The table below lists the substitution energy and change in volume per atom of 8 silicon-doped crystals, as calculated with PET-OMat-S in UPET.

| crystal | crystal structure | defect | substitution energy (eV) | change in volume (%) |
|---|---|---|---|---|
| Sc3InN4 | I4/mmm | Si-doped, cell of 32 atoms | -0.7 | -2.42 |
| Ga6SbAs5 | P31m | Si-doped, cell of 36 atoms | 1.0 | -0.13 |
| In2SbAs | R3m | Si-doped, cell of 28 atoms | 0.9 | -1.95 |
| Th2Ga | I4/mcm | Si-doped, cell of 24 atoms | -0.4 | -0.15 |
| Zn2AuPtGe2 | R3m | Si-doped, cell of 24 atoms | 0.0 | -0.88 |
| Zr2HfTiO8 | Pm | Si-doped, cell of 48 atoms | 1.5 | 2.46 |
| BN | Cmc2_1 | Si-doped, +1% biaxial strain in the (11-20) plane, cell of 32 atoms | 10.5 | 2.51 |
| Al2GaInN4 | P-42m | Si-doped, cell of 32 atoms | 0.9 | -0.91 |

The table shows a tendency for substitution energy and change in volume per atom to increase together, though not without exceptions. Si-doped In2SbAs and Si-doped Th2Ga form an exception: the higher substitution energy belongs to Si-doped In2SbAs (0.9 eV, compared with -0.4 eV), whereas its change in volume per atom (-1.95 %) is smaller than that of Si-doped Th2Ga (-0.15 %). The defect energies are stated for neutral defects, with atoms exchanged with the pure elements.